Calculated change in volume per atom and distance to the site's neighbours of point defects in crystals that contain carbon

Calculations with r2SCAN, performed in VASP, provide the change in volume per atom and distance to the site's neighbours of the 7 point defects in crystals that contain carbon shown below.

```
crystal,crystal structure,defect,change in volume (%),mean distance to neighbours (Å)
Hf3Al2WC2,P3m1,12.5% Si,3.559,2.42
TaNb2CN2,P3m1,"B-doped, cell of 24 atoms",0.920,2.25
Si5C3,Pm,"Bi-doped, cell of 32 atoms",2.233,2.25
Ti3Nb3Al2C4,P3m1,11.1% Sc,1.201,2.23
Si3Ge2Sn2C3,P3m1,"Sb-doped, cell of 30 atoms",0.635,2.20
TiTaNbC3,I4mm,"W-doped, cell of 30 atoms",-0.555,2.20
Si3GeSnC3,Pm,8.33% B,0.710,2.00
```

Among these crystals, Hf3Al2WC2 with 12.5% Si shows the largest distance to the site's neighbours (2.42 Å), while Si3GeSnC3 with 8.33% B shows the smallest (2.00 Å). In most cases, a crystal with a larger change in volume per atom than another also has the larger distance to the site's neighbours of the two. Compared with W-doped TiTaNbC3, Si3GeSnC3 with 8.33% B has a larger change in volume per atom (0.710 % versus -0.555 %) but a smaller distance to the site's neighbours (2.00 Å versus 2.20 Å), contrary to the general pattern.